Using the unnamed code with PBEsol, we computed the formation energy and basal-plane phonon-limited resistivity at 300 K of 10 crystals of three elements. The table summarizes the results.

```
crystal,structure,formation energy (eV/atom),basal-plane phonon-limited resistivity at 300 K (μΩ cm)
Hf2PC,P-3m1,-0.9722,79
Ta2Al3Rh,P6_3/mmc,-0.5532,62
TiNbC2,P-3m1,-0.3693,42
Nb3CN,R3m,-0.8158,40
ScHfSn,P4/nmm,-0.5513,32
Ti2WSi2,P4/mbm,-0.7423,30
TiW2N3,P-6m2,-0.8881,29
HfNbC2,P4/mmm,-0.8222,21
TaRhRu2,P4/mmm,-0.3305,11
SrAgO2,P4/mmm,-1.5519,8
```

Within this set, basal-plane phonon-limited resistivity at 300 K and formation energy appear unrelated. Of all entries, TaRhRu2 has the highest formation energy, at -0.3305 eV/atom, and SrAgO2 the lowest, at -1.5519 eV/atom.